### Elemental crystals: calculated Fermi velocity, Debye temperature, density of states near the Fermi level and Grüneisen parameter

The table below lists the Fermi velocity, Debye temperature, density of states near the Fermi level and Grüneisen parameter of 9 elemental crystals. All values were calculated with LDA in VASP.

```
crystal   mean Fermi velocity (×10⁵ m/s)  elastic Debye temperature (K)  DOS within 0.2 eV of the Fermi level (states/eV per atom)  Grüneisen parameter at 300 K
Y (hcp)                            2.589                          242.4                                                      1.944                          0.59
Y (fcc)                            3.979                          249.1                                                      1.356                          0.90
Cu (fcc)                          11.188                          384.8                                                      0.287                          2.05
Mn (fcc)                           4.285                          621.9                                                      1.418                          2.19
Rh (fcc)                           6.461                          527.3                                                      1.218                          2.29
Pb (fcc)                          14.682                          116.6                                                      0.480                          2.46
Ag (fcc)                          14.366                          246.0                                                      0.256                          2.48
Tc (fcc)                           7.118                          498.7                                                      1.073                          2.69
Au (fcc)                          13.454                          149.6                                                      0.280                          3.18
```

In most cases, a higher Fermi velocity goes together with a larger Grüneisen parameter. Cu is an exception to this trend: its Fermi velocity is higher than that of Rh (11.188 ×10⁵ m/s against 6.461 ×10⁵ m/s), yet its Grüneisen parameter is smaller (2.05 against 2.29). At the two ends of the range in Grüneisen parameter are Au, with 3.18, and Y (hcp), with 0.59.